The table lists the distance to the site's neighbours and change in volume per atom of 9 point defects in crystals that contain carbon, calculated with r2SCAN in VASP.

```
crystal  crystal structure                     defect  mean distance to neighbours (Å)  change in volume (%)
Si3C                  R-3m  H-doped, cell of 32 atoms                            2.079                  -2.1
ZrHfC2              P4/mmm                      25% O                            2.353                  -1.9
Ti3SiC2           P6_3/mmc                      25% N                            2.127                  -1.6
TiNbAlC              P-3m1                      25% N                            2.194                  -1.2
TaMoC2               P-6m2                   11.1% Nb                            2.276                   0.0
Ti3NbC2               Imm2                   8.33% Ta                            2.145                   0.0
GeC                   P3m1                      5% Sb                            2.097                   1.7
Zr2AlC            P6_3/mmc                      25% B                            2.349                   1.8
SiC                 P6_3mc                   16.7% Mo                            2.039                   4.2
```

The distance to the site's neighbours peaks at 2.353 Å for ZrHfC2 with 25% O and bottoms out at 2.039 Å for SiC with 16.7% Mo. Sorting by the distance to the site's neighbours leaves the change in volume per atom without any clear pattern. Averaged over the 3 crystals that contain silicon, the distance to the site's neighbours is 2.082 Å. The remaining crystals average 2.236 Å. Nearly equal distances to the site's neighbours, 2.353 Å for ZrHfC2 with 25% O and 2.349 Å for Zr2AlC with 25% B, come with changes in volume per atom that differ clearly, -1.9 % and 1.8 %.